**The minimum optical phonon frequency, formation energy, effective hole mass and band gap of crystals that contain gallium**

Below are calculated values for 9 crystals that contain gallium. The table gives the minimum optical phonon frequency, formation energy, effective hole mass and band gap, computed with LDA in VASP.

| crystal | min. optical phonon at Γ (cm⁻¹) | formation energy (eV/atom) | hole mass (mₑ) | band gap (eV) |
|---|---|---|---|---|
| Ga2CS (R3m) | 101.96 | −0.098 | 0.32 | 0.719 |
| AlGaSbAs (R3m) | 53.45 | −0.244 | 0.12 | 0.427 |
| GaP (R-3m) | 73.59 | −0.289 | 0.22 | 0.657 |
| GaP (wurtzite) | 76.00 | −0.408 | 0.26 | 1.300 |
| Al2Ga3As2P3 (R3m) | 53.11 | −0.433 | 0.22 | 1.140 |
| Li5GaTeN2 (P4/mmm) | 83.78 | −0.617 | 0.54 | 0.494 |
| Lu2ScGaS6 (P-6m2) | −122.17 | −1.632 | 0.27 | 0.606 |
| Ga2O3 (R-3c) | 160.79 | −2.248 | 1.35 | 2.995 |
| AlGaO3 (R32) | 202.33 | −2.859 | 1.55 | 4.327 |

The minimum optical phonon frequency and the effective hole mass tend to rise together. A higher minimum optical phonon frequency usually comes with a larger effective hole mass. GaP (R-3m) and Lu2ScGaS6 break the tendency. With 73.59 cm⁻¹, GaP (R-3m) has a higher minimum optical phonon frequency than Lu2ScGaS6, which has −122.17 cm⁻¹. Yet the effective hole mass of GaP (R-3m), 0.22 mₑ, is smaller than that of Lu2ScGaS6, 0.27 mₑ. AlGaO3 has the highest minimum optical phonon frequency in the table, 202.33 cm⁻¹. Lu2ScGaS6 has the lowest, −122.17 cm⁻¹.

In the table of phonon frequencies, a negative value stands for an imaginary frequency. An imaginary frequency means that the structure is not stable in this form.